For each of 10 crystals that contain potassium, the following table gives the Debye temperature and band gap as calculated with PBEsol in the unnamed code.

| crystal | structure | elastic Debye temperature (K) | band gap (eV) |
|---|---|---|---|
| K2La2Si3O10 | I4/mmm | 544.8 | 2.7 |
| RbKAlAgF6 | F-43m | 259.1 | 3.0 |
| K2Li3TlI3Br3 | Cm | 143.3 | 3.3 |
| KBaTi2O6 | Fm-3m | 640.5 | 0.0 |
| KGeSb | P6_3mc | 212.3 | 0.2 |
| K2CrO4 | Cmcm | 285.4 | 3.1 |
| KV2O5 | Pmmn | 409.9 | 0.2 |
| K4IBr2Cl | I4/mmm | 178.7 | 3.8 |
| Cs3KF4 | Pm-3m | 187.7 | 5.2 |
| KMnF3 | cubic perovskite | 390.4 | 2.3 |

The smallest band gap is found for KBaTi2O6 (0.0 eV), the largest band gap for Cs3KF4 (5.2 eV). There is a general tendency for the Debye temperature to be lower where the band gap is larger. Compared with KGeSb, K2La2Si3O10 has a larger band gap (2.7 eV vs. 0.2 eV) and still a higher Debye temperature (544.8 K vs. 212.3 K), contrary to the trend.